The table below lists the density, volume per atom and minimum direct gap of 8 crystals of space group R3m, calculated with r2SCAN+rVV10 in VASP.

```
crystal    density (g/cm³)  volume per atom (Å³)  minimum direct gap (eV)
ScBiTeSe2            6.319                 28.36                      1.0
MgPbS2               4.422                 27.75                      1.9
GeTe                 6.102                 27.24                      0.7
GeSe                 5.490                 22.93                      0.5
GeS                  4.253                 20.44                      0.5
TaGaC2               8.504                 13.41                      1.8
SrTiO3               5.113                 11.92                      2.6
ZnSnO3               6.575                 11.72                      0.4
```

No clear relation between the minimum direct gap and the volume per atom was found in this table. The minimum direct gap ranged from 0.4 eV for ZnSnO3 to 2.6 eV for SrTiO3. The 3 crystals that contain germanium had a mean minimum direct gap of 0.6 eV, the others one of 1.5 eV.